I calculated the band gap, ionisation energy and electron affinity of 11 films with (11-20) faces with PBE0@PBE in GPAW. The results are in the table. The structures used here were relaxed beforehand with LDA.

| crystal | crystal structure | film | band gap (eV) | ionisation energy (eV) | electron affinity (eV) |
|---|---|---|---|---|---|
| B3SbAsP(11-20) | P3m1 | 6.8 Å | 1.597 | 5.7 | 4.1 |
| AlGaSbAs(11-20) | R3m | 8.3 Å | 1.992 | 5.5 | 3.5 |
| InAlN2(11-20) | P3m1 | 4.9 Å | 2.527 | 6.3 | 3.8 |
| Zn2CdTe3(11-20) | P3m1 | 8.7 Å | 3.268 | 6.1 | 2.8 |
| NaAlSeS(11-20) | R3m | 12.6 Å | 3.689 | 5.9 | 2.2 |
| Mg2ZnCdO4(11-20) | P3m1 | 8.2 Å | 3.894 | 7.2 | 3.3 |
| Si3Ge(11-20) | P3m1 | 3.8 Å, H-capped | 4.376 | 6.4 | 2.0 |
| Mg3ZnO4(11-20) | P3m1 | 4.8 Å | 4.820 | 7.1 | 2.3 |
| SnC(11-20) | wurtzite | 3.5 Å, H-capped | 5.371 | 6.4 | 1.0 |
| Cs2ICl(11-20) | R-3m | 10.0 Å | 5.409 | 6.2 | 0.8 |
| NaNbO3(11-20) | R3c | 5.4 Å | 5.962 | 7.2 | 1.2 |

On the whole, the band gap is larger where the ionisation energy is higher. Not every pair follows the tendency. Mg2ZnCdO4(11-20) has a higher ionisation energy than Cs2ICl(11-20) (7.2 eV against 6.2 eV), yet its band gap of 3.894 eV is smaller than the 5.409 eV of Cs2ICl(11-20). InAlN2(11-20) is another exception. Its ionisation energy is higher than that of NaAlSeS(11-20) (6.3 eV against 5.9 eV), yet its band gap is smaller (2.527 eV against 3.689 eV). The mean ionisation energy is 7.2 eV for the 3 crystals that contain oxygen and 6.1 eV for the remainder.